Density, lattice parameter b and mean nearest-neighbour distance of crystals of space group P2_1 that contain silicon

Here we compare 8 crystals of space group P2_1 that contain silicon by their density, lattice parameter b and mean nearest-neighbour distance. All values come from calculations with MACE-MPA-0+D3(BJ) in MACE 0.3.16.

| crystal | density (g/cm³) | b (Å) | mean nearest-neighbour distance (Å) |
|---|---|---|---|
| CaLiSiHO4 | 2.69 | 6.63 | 1.5871 |
| NaCaSiHO4 | 2.77 | 7.06 | 1.6343 |
| SiGeN2O | 3.74 | 4.99 | 1.7016 |
| SiGeSn2O8 | 6.18 | 4.56 | 1.8778 |
| NiRuSi2 | 7.62 | 4.59 | 2.3416 |
| Co2SiGe | 8.11 | 4.47 | 2.3250 |
| CoIrSi2 | 10.82 | 4.56 | 2.3387 |
| PtRuSiGe | 11.90 | 4.83 | 2.5158 |

- The mean nearest-neighbour distance and the density tend to rise together: a larger mean nearest-neighbour distance usually comes with a higher density.
- Compare NiRuSi2 with Co2SiGe: the mean nearest-neighbour distance is 2.3416 Å for NiRuSi2 and 2.3250 Å for Co2SiGe, while the density is 7.62 g/cm³ and 8.11 g/cm³. So the crystal with the larger mean nearest-neighbour distance here has the lower density.
- The mean nearest-neighbour distance ranges from 1.5871 Å for CaLiSiHO4 to 2.5158 Å for PtRuSiGe.